For 6 films with (100) faces I have computed the density of states near the Fermi level and work function with SCAN+rVV10, using VASP. The results are collected in the table below. I did not relax the structures with the method used for the properties but beforehand, with r2SCAN.

| crystal | crystal structure | film | DOS within 0.2 eV of the Fermi level (states/eV per atom) | work function (eV) |
|---|---|---|---|---|
| Ba2IrO4(100) | I4/mmm | 8.0 Å | 0.6 | 3.2 |
| CaNiGe(100) | P4/nmm | 10.3 Å | 0.8 | 3.4 |
| YPd2Ge2(100) | I4/mmm | 8.4 Å | 0.5 | 4.4 |
| In3SbTe2(100) | Immm | 8.6 Å | 0.3 | 4.6 |
| WP2(100) | C2/m | 11.1 Å | 0.4 | 4.8 |
| Cd2TeSe(100) | P4/nmm | 6.2 Å | 0.3 | 5.0 |

I find that density of states near the Fermi level and work function tend to move in opposite directions: where the density of states near the Fermi level is higher, the work function is usually smaller. Consider CaNiGe(100) and Ba2IrO4(100). The density of states near the Fermi level is 0.8 states/eV per atom for CaNiGe(100) and 0.6 states/eV per atom for Ba2IrO4(100), so CaNiGe(100) has the higher density of states near the Fermi level. Its work function, however, is larger: 3.4 eV, as against 3.2 eV.